# Comparison of single layers that contain sulfur by ionisation energy and mean nearest-neighbour distance

Below are the ionisation energy and mean nearest-neighbour distance of 12 single layers that contain sulfur, obtained from r2SCAN+D3(BJ) calculations in VASP 6.6.1.

| crystal | ionisation energy (eV) | mean nearest-neighbour distance (Å) |
|---|---|---|
| ZrSn2S6 | 6.965 | 2.5612 |
| HfSn2S6 | 6.948 | 2.5528 |
| TiSn2S6 | 6.742 | 2.4989 |
| ZrHf4S10 | 6.713 | 2.5377 |
| PtSnS4 | 6.377 | 2.4228 |
| Hf2Sn2Se5S3 | 6.346 | 2.6062 |
| ZrS3 | 6.276 | 2.3325 |
| Ga3In3Se4S2 | 6.181 | 2.4721 |
| Pt2Se3S | 6.061 | 2.4515 |
| ZrHf2Te2S4 | 5.847 | 2.6119 |
| MoSeS | 5.792 | 2.4405 |
| HfTeS | 5.062 | 2.6452 |

The lowest ionisation energy, 5.062 eV, belongs to HfTeS, and the highest, 6.965 eV, to ZrSn2S6. No consistent trend links the mean nearest-neighbour distance to the ionisation energy here. Averaged over the 5 crystals that contain tin, the ionisation energy is 6.676 eV, against 5.990 eV for the rest.